The table below lists the band gap and lattice parameter a of 10 crystals of space group Imm2 that contain arsenic, calculated with LDA in CP2K 2026.2. Some of these crystals exist only on paper, and calculations of this kind do not tell whether they can be made.

```
crystal     band gap (eV)  a (Å)
GaIn4Sb4As          0.000   4.46
Ga2BSb2As           0.000   3.93
Ga3AsP2             1.257   3.87
GaIn4As5            0.000   4.22
In3BiAsP            0.000   4.36
Ga3Sb2As            0.000   4.19
In5As3P2            0.000   4.22
In3SbAsP            0.000   4.33
Ga5Sb3As2           0.000   4.17
AlGa2As2P           1.132   3.93
```

As a tendency, a larger lattice parameter a went with a smaller band gap in this table. The 5 crystals that contain indium had a mean lattice parameter a of 4.32 Å, the others one of 4.02 Å.